## Calculated elastic constant C11 and Young's modulus of crystals of space group P-3m1

The table below lists the elastic constant C11 and Young's modulus of 8 crystals of space group P-3m1, calculated with MACE-MPA-0 in MACE.

<table>
<tr><th>crystal</th><th>C11 (GPa)</th><th>Young's modulus (GPa)</th></tr>
<tr><td>TiTa2SiC2</td><td>319</td><td>166.77</td></tr>
<tr><td>NiPd</td><td>258</td><td>155.18</td></tr>
<tr><td>Ba2SrNb3O9</td><td>252</td><td>187.92</td></tr>
<tr><td>LaIn2BiO6</td><td>183</td><td>121.34</td></tr>
<tr><td>Zn5Cd2Ni5</td><td>158</td><td>111.11</td></tr>
<tr><td>Zn3Te2Se</td><td>85</td><td>64.73</td></tr>
<tr><td>Mg3Te2S</td><td>84</td><td>69.92</td></tr>
<tr><td>K3IBr2</td><td>20</td><td>16.06</td></tr>
</table>

Ba2SrNb3O9 has the highest Young's modulus, 187.92 GPa, and K3IBr2 the lowest, 16.06 GPa. In most cases a crystal with a higher elastic constant C11 than another also has a higher Young's modulus. Ba2SrNb3O9 and TiTa2SiC2 break the rule: TiTa2SiC2 has a higher elastic constant C11 (319 GPa against 252 GPa) and still a lower Young's modulus (166.77 GPa against 187.92 GPa).